# Calculated mean nearest-neighbour distance and band gap of crystals of two elements

This entry collects 8 crystals of two elements. For each one, the mean nearest-neighbour distance and band gap were calculated with LDA+U, and the runs were done in the unnamed plane-wave code.

| crystal | mean nearest-neighbour distance (Å) | band gap (eV) |
|---|---|---|
| MgO (rock salt) | 2.080 | 5.03 |
| NiO (R-3m) | 2.057 | 2.66 |
| Al4O5 (Cmcm) | 1.808 | 1.09 |
| NdGa3 (Cu3Au type) | 3.003 | 0.00 |
| YGa3 (Cu3Au type) | 2.943 | 0.00 |
| CdO (rock salt) | 2.317 | 0.00 |
| LaGa3 (Cu3Au type) | 3.078 | 0.00 |
| TiSe2 (P4_2/mnm) | 2.480 | 0.00 |

- The largest mean nearest-neighbour distance in the table belongs to LaGa3, at 3.078 Å. At the other end, Al4O5 has the smallest mean nearest-neighbour distance, at 1.808 Å.
- There is a general tendency for a larger mean nearest-neighbour distance to go with a smaller band gap. Do not expect it to hold for every pair.
- There are exceptions, MgO among them. Its mean nearest-neighbour distance (2.080 Å) is larger than that of Al4O5 (1.808 Å), while its band gap (5.03 eV) is larger than that of Al4O5 (1.09 eV).